Results for crystals that contain caesium: band gap, Young's modulus, transverse speed of sound and longitudinal speed of sound

Listed below are the band gap, Young's modulus, transverse speed of sound and longitudinal speed of sound of 13 crystals that contain caesium, as calculated with LDA in SIESTA 5.4.2.

| crystal | band gap (eV) | Young's modulus (GPa) | transverse speed of sound (km/s) | longitudinal speed of sound (km/s) |
|---|---|---|---|---|
| CsNbO3 (cubic perovskite) | 1.22 | 316 | 4.362 | 7.4 |
| Cs2NbSbO6 (Fm-3m) | 1.04 | 296 | 4.181 | 6.9 |
| CsSbO3 (cubic perovskite) | 0.00 | 228 | 3.658 | 6.0 |
| CsAlO2 (Fd-3m) | 4.63 | 126 | 3.132 | 5.9 |
| CsZn4AsP2 (P4/mmm) | 0.28 | 79 | 2.438 | 4.1 |
| Cs2CdPbF6 (Fm-3m) | 3.60 | 62 | 1.927 | 4.0 |
| CsCd4P3 (R-3m) | 0.00 | 69 | 2.131 | 4.0 |
| CsCdCl3 (cubic perovskite) | 1.62 | 49 | 2.092 | 4.0 |
| CsRb2TaO8 (I-42m) | 3.26 | 43 | 1.736 | 3.5 |
| CsLiSe (P4/nmm) | 2.43 | 37 | 1.800 | 3.1 |
| CsNa2Sb (Heusler) | 0.61 | 29 | 1.641 | 3.0 |
| Cs2CdPbI6 (Fm-3m) | 0.91 | 25 | 1.346 | 2.7 |
| CsNa2Bi (Heusler) | 0.16 | 28 | 1.484 | 2.6 |

There is no clear connection between the band gap and the longitudinal speed of sound of these crystals.